**Maximum gap near the Fermi level and change in volume per atom of point defects in crystals that contain sulfur**

The maximum gap near the Fermi level and change in volume per atom in this table come from PBEsol+D3 calculations in SIESTA and cover 9 point defects in crystals that contain sulfur.

| crystal | crystal structure | defect | max. gap near the Fermi level (eV) | change in volume (%) |
|---|---|---|---|---|
| ZnS | zinc blende | O-doped, cell of 32 atoms | 1.97 | −2.933 |
| MgCdSeS | R3m | 25% Br | 1.57 | 3.905 |
| MgHgS2 | P3m1 | 11.1% Ga | 0.98 | −0.293 |
| Mg3Se2S | P-3m1 | 8.33% Al | 0.86 | −0.178 |
| ZnCd3Se2S2 | R3m | 12.5% Cl | 0.76 | 1.761 |
| AgBS2 | I-42d | 25% Pb | 0.74 | 2.010 |
| Zn3Cd5Se4S4 | Cm | 10% Ga | 0.68 | 0.034 |
| GaIn3Se2S2 | Pm | 25% Br | 0.51 | 0.559 |
| Zn2Hg2SeS3 | P3m1 | Sb-doped, cell of 32 atoms | 0.24 | −0.002 |

Of all entries, O-doped ZnS has the largest maximum gap near the Fermi level, at 1.97 eV, and Sb-doped Zn2Hg2SeS3 has the smallest, at 0.24 eV. I looked for a link between change in volume per atom and maximum gap near the Fermi level here and did not find a clear one. Mean maximum gap near the Fermi level: 0.77 eV for the 6 crystals that contain selenium, 1.23 eV for all others.